# Table of ionisation energy, minimum direct gap and electron affinity for films that contain cadmium

Values of ionisation energy, minimum direct gap and electron affinity are given for 9 films that contain cadmium. All were calculated with HSE06 in VASP 6.6.1. The crystal structures were relaxed beforehand with PBEsol.

```
crystal         crystal structure    film  ionisation energy (eV)  minimum direct gap (eV)  electron affinity (eV)
MgCdTe2(11-20)                R3m   4.6 Å                    6.15                    3.187                     3.0
CdBiBrO2(010)              P2_1/m   8.4 Å                    7.06                    4.060                     3.1
CdCN2(110)                  I-42d  10.3 Å                    6.70                    4.001                     3.2
ZnCdTe2(11-20)               P3m1   6.6 Å                    5.95                    2.834                     3.2
Cd2AsBr(11-20)               P3m1   4.4 Å                    5.96                    2.999                     3.3
CdHgS2(11-20)                P3m1   4.2 Å                    6.45                    2.849                     3.6
CdPbTe2(11-20)               R-3m   8.8 Å                    5.05                    1.582                     3.9
CdSe(10-10)              wurtzite  14.9 Å                    6.22                    1.958                     4.3
CdO(110)              zinc blende   7.2 Å                    6.60                    1.755                     4.8
```

Where the electron affinity is larger, the minimum direct gap is mostly smaller. An exception is Cd2AsBr(11-20): its electron affinity is larger than that of ZnCdTe2(11-20) (3.3 eV against 3.2 eV), but its minimum direct gap is larger (2.999 eV against 2.834 eV). Of all entries, CdBiBrO2(010) has the largest minimum direct gap, 4.060 eV, and CdPbTe2(11-20) the smallest minimum direct gap, 1.582 eV.